**Electron affinity and band gap of films that contain magnesium**

The table lists the electron affinity and band gap of 20 films that contain magnesium, calculated with LAK in VASP. The crystal structures used here had been relaxed beforehand with PBEsol.

```
crystal             crystal structure                     film  electron affinity (eV)  band gap (eV)
Mg3ZnSnO5(100)                      –   9 Å, Sn at the surface                     4.3          1.086
MgSnN2(11-20)                    P3m1                    3.4 Å                     4.2          1.604
Mg4ZnO5(100)                        –   9 Å, Mg at the surface                     4.2          0.340
MgGeN2(11-20)                    P3m1                    9.6 Å                     3.7          1.387
MgCd4Te2Se3(11-20)                R3m                    6.6 Å                     3.6          2.110
MgCdSeS(11-20)                    R3m                    8.3 Å                     3.6          2.937
MgTiBi2O6(11-20)                  R-3                   11.3 Å                     3.5          2.398
Mg2AsCl(11-20)                    R3m                   10.9 Å                     3.3          1.389
Mg2SnO4(010)                     Pbam                   14.7 Å                     3.3          3.878
MgZnGe3O8(100)                      –  10 Å, Zn at the surface                     3.2          3.885
MgZn2CdTe4(010)                    Cm                   11.0 Å                     3.2          2.358
NaMgAs(100)                    P4/nmm                   10.9 Å                     3.1          1.319
Mg3ZnSn2O6(100)                     –  13 Å, Sn at the surface                     3.1          2.084
MgZnNF(11-20)                   P-6m2                    7.0 Å                     3.0          1.697
MgTe(10-10)                    P6_3mc                    3.9 Å                     2.6          3.358
CaMgTe2(11-20)                   P3m1                    9.5 Å                     2.6          3.046
MgO(10-10)                   wurtzite                   11.4 Å                     2.4          3.360
MgGe3SnO8(100)                      –  10 Å, Sn at the surface                     2.3          4.000
Mg2Ge3O8(100)                       –  10 Å, Mg at the surface                     1.9          4.021
Mg5ZnO6(100)                        –  13 Å, Mg at the surface                     1.6          3.760
```

Crystals with a larger band gap tend to have a smaller electron affinity. Against this tendency, the electron affinity of MgCdSeS(11-20) (3.6 eV) is larger than that of NaMgAs(100) (3.1 eV), even though the band gap of MgCdSeS(11-20) (2.937 eV) is larger than that of NaMgAs(100) (1.319 eV). The largest band gap in the table is found for Mg2Ge3O8(100) (4.021 eV), the smallest for Mg4ZnO5(100) (0.340 eV).